Crystals that contain strontium compared by elastic constant C11 and bulk modulus

Computed with PBE (unnamed code): elastic constant C11 and bulk modulus for 11 crystals that contain strontium.

```
crystal                    C11 (GPa)  bulk modulus (GPa)
SrNbO3 (cubic perovskite)     338.32               174.3
Sr2TiNbO6 (P4/mmm)            337.14               170.8
Sr2NbAlO6 (P4/mmm)            325.49               163.2
SrCaGe2O6 (P4/mmm)            283.85               161.1
SrZrO3 (cubic perovskite)     311.91               153.0
Sr2ScVO6 (I4/m)               257.73               152.3
Sr4Hf3O10 (I4/mmm)            293.77               139.5
Sr3MgNb2O9 (P-3m1)            243.55               135.2
Sr2MgMoO6 (Fm-3m)             229.05               128.9
BaSrSi4 (P-3m1)               119.55                52.8
SrCaNCl (R3m)                 104.27                52.3
```

- Crystals with a higher bulk modulus mostly have a higher elastic constant C11 too.
- Compare SrCaGe2O6 and SrZrO3: the bulk modulus of SrCaGe2O6 is higher (161.1 GPa against 153.0 GPa), while its elastic constant C11 is lower (283.85 GPa against 311.91 GPa).
- The elastic constant C11 ranges from 104.27 GPa for SrCaNCl to 338.32 GPa for SrNbO3.